The table lists the work function and net spin moment per atom of 10 films with (11-20) faces, all calculated with PBE in SIESTA. The calculations use crystal structures that had already been relaxed with another method, PBEsol.

```
crystal,crystal structure,film,work function (eV),net moment per atom (μB)
Co3Ge2(11-20),P-6m2,5.8 Å,4.624,0.569
NiCu3(11-20),R-3m,3.7 Å,4.294,0.131
CoCu(11-20),WC type,3.7 Å,4.177,0.879
CrCuS2(11-20),R3m,3.5 Å,4.741,0.750
CoAg(11-20),WC type,4.0 Å,4.151,0.917
MnPtSb2(11-20),–,"8 Å, Pt at the surface",4.805,0.596
FeNi(11-20),R-3m,4.9 Å,3.797,1.738
NiPd(11-20),R-3m,6.6 Å,4.269,0.541
CaMn2P2(11-20),P-3m1,5.6 Å,3.092,0.891
FePd(11-20),R-3m,8.0 Å,4.205,1.640
```

On the whole, the net spin moment per atom is smaller where the work function is larger, although the rule is not strict. Not every pair fits, however. Compared with NiPd(11-20), CrCuS2(11-20) has the larger work function, 4.741 eV against 4.269 eV, and still its net spin moment per atom of 0.750 μB is larger than the 0.541 μB of NiPd(11-20). The largest net spin moment per atom belongs to FeNi(11-20) (1.738 μB) and the smallest to NiCu3(11-20) (0.131 μB). The comparison of CoCu(11-20) with FePd(11-20) shows that a similar work function (4.177 eV and 4.205 eV) does not imply a similar net spin moment per atom (0.879 μB and 1.640 μB).